Comparison of formation energy and lattice parameter a across crystals of space group P4mm that contain antimony

The table below lists the formation energy and lattice parameter a of 7 crystals of space group P4mm that contain antimony, as calculated with PBEsol in Quantum ESPRESSO 7.5. Unlike the other columns, the mean atomic mass is obtained from the formula alone and was not calculated.

```
crystal     formation energy (eV/atom)  mean atomic mass (u)  a (Å)
BaPd2SbP                        -0.755                100.58   4.33
CoSbO3                          -1.013                 45.74   3.65
SrHfSb2Se2                      -0.966                111.26   4.09
Li2PbBiSb                       -0.107                110.36   4.07
SrHfSb2S2                       -1.054                 95.62   4.03
SrHfSb2Te2                      -0.778                127.47   4.22
Co3Cu3Sb2                        0.121                 76.37   3.74
```

Of the crystals listed, BaPd2SbP has the largest lattice parameter a (4.33 Å), while CoSbO3 has the smallest lattice parameter a (3.65 Å). As a rule, though not without exceptions, the lattice parameter a is larger for those crystals whose mean atomic mass is higher. If SrHfSb2Se2 is compared with BaPd2SbP, the tendency is seen to be reversed. The mean atomic mass of SrHfSb2Se2 (111.26 u) is higher than that of BaPd2SbP (100.58 u), whereas its lattice parameter a (4.09 Å) is smaller than that of BaPd2SbP (4.33 Å).

Whether all of these crystals can actually be made is not shown by calculations of this kind, and some exist only on paper.